# Crystals that contain tin: calculated minimum direct gaps

For 10 crystals that contain tin, we calculated the minimum direct gaps with HSE06, using VASP, and collect the results in the following table. All structures were taken from an earlier relaxation with rev-vdW-DF2. The mean atomic mass is given for reference. It depends only on the formula and was not computed.

| crystal | structure | minimum direct gap (eV) | mean atomic mass (u) |
|---|---|---|---|
| GeSnCl4 | C2/m | 3.5 | 55.52 |
| Sn2OF2 | C2/m | 3.5 | 58.28 |
| MgSnO2 | P4/nmm | 2.8 | 43.75 |
| SnS2 | P6_3mc | 2.2 | 60.94 |
| HfSn2SeS5 | P3m1 | 2.0 | 72.80 |
| ZnSnS2 | R-3m | 1.7 | 62.05 |
| GeSnS2 | Cmc2_1 | 1.6 | 63.86 |
| Sn2AsBr | Pmn2_1 | 1.2 | 98.06 |
| TiSn3SeS7 | P3m1 | 0.9 | 58.95 |
| SnS | P4/nmm | 0.8 | 75.38 |

Sn2OF2 and TiSn3SeS7 have nearly the same mean atomic mass (58.28 u and 58.95 u), but their minimum direct gap differs clearly: 3.5 eV for Sn2OF2 and 0.9 eV for TiSn3SeS7. In most cases, a higher mean atomic mass goes together with a smaller minimum direct gap. A comparison of HfSn2SeS5 with TiSn3SeS7 runs against this tendency: HfSn2SeS5 has a higher mean atomic mass (72.80 u against 58.95 u), and yet its minimum direct gap, 2.0 eV, is larger than the 0.9 eV of TiSn3SeS7. If the table is split into the 6 crystals that contain sulfur and the others, the mean minimum direct gap is 1.5 eV for the first group and 2.8 eV for the second.